The table lists net spin moment per atom and density of states near the Fermi level for 15 films that contain barium. All values were calculated with PBEsol in the unnamed plane-wave code.

```
crystal              crystal structure                     film  net moment per atom (μB)  DOS within 0.2 eV of the Fermi level (states/eV per atom)
BaSrVO4(001)                         –  13 Å, Ba at the surface                      0.11                                                       0.32
Ba3Ni3Cl4F14(11-20)                  –  11 Å, Cl at the surface                      0.12                                                       0.32
Ba3IrSO5(010)                        –   12 Å, S at the surface                      0.20                                                       0.39
Ba3IrSeO5(010)                       –  12 Å, Se at the surface                      0.20                                                       0.38
Ba3Ni3Br4F14(11-20)                  –  11 Å, Br at the surface                      0.22                                                       0.51
Ba2TiMnSe6(10-10)                P-3m1                   18.0 Å                      0.28                                                       0.33
Ba3IrO6(010)                      C2/m                   12.0 Å                      0.28                                                       0.32
Ba2TiMnSe5S(10-10)                   –   12 Å, S at the surface                      0.28                                                       0.27
Ba2CoAg2Se2O2(100)              I4/mmm                    4.0 Å                      0.31                                                       0.36
Ba2CoPdAs2(11-20)                    –   9 Å, Co at the surface                      0.37                                                       0.88
BaFe2As2(100)                   I4/mmm                    7.8 Å                      0.52                                                       0.78
Ba3Mn6Sb2P4(101)                     –  11 Å, Sb at the surface                      0.70                                                       0.68
Ba3Mn6As2P4(101)                     –  11 Å, As at the surface                      0.73                                                       0.71
Ba2Sr6Eu(10-11)                      –  10 Å, Eu at the surface                      0.83                                                       1.46
BaMn2P2(101)                    I4/mmm                    3.6 Å                      1.23                                                       0.92
```

Most pairs of crystals follow one pattern. The one with the larger net spin moment per atom also has the higher density of states near the Fermi level. One exception is Ba3IrO6(010) against Ba3IrSO5(010). Ba3IrO6(010) has the larger net spin moment per atom (0.28 μB against 0.20 μB), but its density of states near the Fermi level is lower: 0.32 states/eV per atom against 0.39 states/eV per atom. The table can be split by whether the crystals contain phosphorus. The 3 that do have a mean net spin moment per atom of 0.89 μB. The others have a mean of 0.31 μB. Of these crystals, BaMn2P2(101) has the largest net spin moment per atom, at 1.23 μB. BaSrVO4(001) has the smallest net spin moment per atom, at 0.11 μB.